Lattice parameter a and Young's modulus of crystals of space group R32

The following lattice parameter a and Young's modulus values were obtained from tblite calculations with GFN1-xTB. The set comprised 6 crystals of space group R32. The mean atomic mass listed was obtained from the formula of each crystal.

```json
[
  {"crystal": "TaRu11", "a (Å)": 4.73, "mean atomic mass (u)": 107.73, "Young's modulus (GPa)": 371.14},
  {"crystal": "Ru11W", "a (Å)": 4.76, "mean atomic mass (u)": 107.97, "Young's modulus (GPa)": 354.13},
  {"crystal": "NbRu11", "a (Å)": 4.76, "mean atomic mass (u)": 100.39, "Young's modulus (GPa)": 342.84},
  {"crystal": "B6PN5", "a (Å)": 4.57, "mean atomic mass (u)": 13.82, "Young's modulus (GPa)": 184.97},
  {"crystal": "ScGa3O6", "a (Å)": 5.05, "mean atomic mass (u)": 35.01, "Young's modulus (GPa)": 100.87},
  {"crystal": "B3PN2", "a (Å)": 4.42, "mean atomic mass (u)": 15.24, "Young's modulus (GPa)": 96.94}
]
```

The upper end of the Young's modulus range was 371.14 GPa, for TaRu11. The lower end was 96.94 GPa, for B3PN2. Crystals with a higher mean atomic mass generally had a higher Young's modulus as well.

Against the tendency, Ru11W shows a higher mean atomic mass than TaRu11 (107.97 u vs. 107.73 u), while its Young's modulus is lower (354.13 GPa vs. 371.14 GPa). The 3 crystals that contain ruthenium had a mean Young's modulus of 356.04 GPa, the others one of 127.59 GPa.